Below are calculated surface energy and work function for 13 films with (0001) faces. The method throughout is PBEsol, and the code is Quantum ESPRESSO.

| crystal | crystal structure | film | surface energy (J/m²) | work function (eV) |
|---|---|---|---|---|
| Te(0001) | P3_121 | 15.9 Å | 0.486 | 4.47 |
| Mg(0001) | hcp | 5.2 Å | 0.676 | 3.81 |
| La(0001) | P6_3/mmc | 20.6 Å | 0.761 | 3.31 |
| MoPb2(0001) | P6_222 | 12.6 Å | 0.763 | 4.18 |
| KMo3Te3(0001) | P6_3/m | 11.4 Å | 0.839 | 4.41 |
| TlMo3Te3(0001) | P6_3/m | 11.4 Å | 0.899 | 4.59 |
| InMo3Te3(0001) | P6_3/m | 4.6 Å | 0.931 | 4.55 |
| MoSn2(0001) | P6_222 | 12.3 Å | 1.241 | 4.29 |
| Ti(0001) | P6/mmm | 9.3 Å | 2.062 | 3.41 |
| Co3Si(0001) | P6_3/mmc | 5.9 Å | 2.191 | 5.01 |
| Co(0001) | P6_3/mmc | 9.9 Å | 2.510 | 5.11 |
| Co2Ru(0001) | CdI2 type | 12.2 Å | 2.730 | 5.12 |
| B(0001) | R-3m | 12.5 Å | 3.652 | 4.81 |

The work function ranges from 3.31 eV for La(0001) up to 5.12 eV for Co2Ru(0001). There is a rough trend in the table: a larger work function mostly comes with a higher surface energy. An exception to watch for is Te(0001). Its work function of 4.47 eV is above the 3.41 eV of Ti(0001), and still its surface energy (0.486 J/m²) is lower than that of Ti(0001) (2.062 J/m²). The mean work function is 5.08 eV among the 3 crystals that contain cobalt and 4.18 eV among the rest.